### Calculated elastic constant C33, formation energy and elastic constant C13 of crystals that contain nitrogen

For 8 crystals that contain nitrogen, the table gives the elastic constant C33, formation energy and elastic constant C13 as we calculate them with PET-OMat-S, using UPET 0.3.1.

| crystal | structure | C33 (GPa) | formation energy (eV/atom) | C13 (GPa) |
|---|---|---|---|---|
| Al4PN3 | P3m1 | 288.2 | −1.03 | 91.4 |
| Sc5Al2N7 | R-3m | 454.9 | −1.71 | 80.9 |
| YSc3In3N7 | I4mm | 283.5 | −0.95 | 112.7 |
| ZrNb2CN2 | P3m1 | 369.5 | −1.03 | 201.1 |
| Al2GaSb2N | P3m1 | 116.6 | 0.08 | 38.1 |
| TaAlN2 | P-6 | 547.2 | −0.80 | 100.9 |
| Y5P2N3 | R-3m | 232.8 | −1.60 | 70.5 |
| AlSbPN | P3m1 | 97.3 | −0.01 | 41.4 |

Crystals with a higher elastic constant C13 mostly have a higher elastic constant C33 as well. YSc3In3N7 and Sc5Al2N7 go against this tendency: YSc3In3N7 has the higher elastic constant C13 (112.7 GPa against 80.9 GPa), yet its elastic constant C33 is lower, 283.5 GPa against 454.9 GPa. Likewise, ZrNb2CN2 shows the higher elastic constant C13 (201.1 GPa, compared with 100.9 GPa for TaAlN2), while its elastic constant C33 is lower: 369.5 GPa against 547.2 GPa for TaAlN2. Al2GaSb2N gives the lowest elastic constant C13 we find in this table, 38.1 GPa, while ZrNb2CN2 gives the highest elastic constant C13, 201.1 GPa.